For this exercise we take 7 crystals that contain nitrogen and tabulate their volume per atom and formation energy, values that were calculated with PET-MAD-S 1.6 using UPET 0.3.1. Unlike the other columns, the mean atomic mass needs no calculation of this kind, since it follows from the formula.

| crystal | volume per atom (Å³) | mean atomic mass (u) | formation energy (eV/atom) |
|---|---|---|---|
| Nb2N3 (P-3m1) | 10.43 | 45.6 | -0.9281 |
| Y2ScAlGa4N8 (C2/m) | 11.01 | 40.0 | -0.9465 |
| Al3Ga5N8 (P3m1) | 11.02 | 33.9 | -1.0384 |
| ScInN2 (R-3m) | 11.90 | 46.9 | -1.0769 |
| YAlN2 (P-4m2) | 13.99 | 36.0 | -1.4519 |
| Sc2GaN3 (P6_3/mmc) | 12.60 | 33.6 | -1.4921 |
| La2HfS2N2 (P-6m2) | 20.20 | 78.3 | -1.6960 |

The formation energy and the volume per atom tend to move in opposite directions: where the formation energy is higher, the volume per atom is usually smaller. A case that runs against it is YAlN2, whose formation energy of -1.4519 eV/atom exceeds the -1.4921 eV/atom of Sc2GaN3, while its volume per atom of 13.99 Å³ is larger than the value for Sc2GaN3, 12.60 Å³. The formation energy is highest for Nb2N3, at -0.9281 eV/atom, and lowest for La2HfS2N2, at -1.6960 eV/atom.